# Crystals with the hcp structure compared by shear modulus, lattice parameter c and c-axis product of resistivity and mean free path

For 8 crystals with the hcp structure we calculated shear modulus, lattice parameter c and c-axis product of resistivity and mean free path with PBE, using VASP 6.6.1, and collected the results in the table.

| crystal | shear modulus (GPa) | c (Å) | c-axis product of resistivity and mean free path (×10⁻¹⁶ Ω m²) |
|---|---|---|---|
| Os | 259.8 | 4.35 | 4.4 |
| Ti | 45.6 | 4.64 | 10.2 |
| Ag | 28.2 | 4.80 | 9.0 |
| Sc | 31.9 | 5.16 | 5.2 |
| Tc | 141.4 | 4.40 | 3.9 |
| Co | 105.0 | 4.03 | 4.8 |
| Ir | 145.0 | 4.46 | 2.7 |
| Ru | 199.5 | 4.29 | 3.8 |

Crystals with a higher shear modulus mostly have a smaller c-axis product of resistivity and mean free path. An exception appears with Os (shear modulus 259.8 GPa, c-axis product of resistivity and mean free path 4.4 ×10⁻¹⁶ Ω m²) and Ir (shear modulus 145.0 GPa, c-axis product of resistivity and mean free path 2.7 ×10⁻¹⁶ Ω m²): the crystal with the higher shear modulus, Os, has the larger c-axis product of resistivity and mean free path.